The formation energies of crystals of space group Pmm2

The table below lists the formation energies of 8 crystals of space group Pmm2, as calculated with PBEsol in Quantum ESPRESSO. The column of mean atomic mass followed from the formula alone and was not part of the calculated results.

```
crystal,formation energy (eV/atom),mean atomic mass (u)
Ca2ZrTiO6,-3.240,31.52
YSc2AlN4,-1.678,32.73
Sr2ZrTiO6,-3.295,41.03
Ba2ZrTiO6,-3.299,50.97
TiTaNbN3,-1.446,60.62
Zr3Nb3Ga2,-0.228,86.48
In3Ag5Sn4,0.033,113.22
GeSnPb2,0.238,151.44
```

The formation energy ranged from -3.299 eV/atom for Ba2ZrTiO6 to 0.238 eV/atom for GeSnPb2. The mean atomic mass and the formation energy generally rose together: a higher mean atomic mass mostly went with a higher formation energy. This tendency did not hold for Ba2ZrTiO6 and Ca2ZrTiO6. Although Ba2ZrTiO6 had the higher mean atomic mass (50.97 u against 31.52 u), its formation energy of -3.299 eV/atom was lower than the -3.240 eV/atom of Ca2ZrTiO6.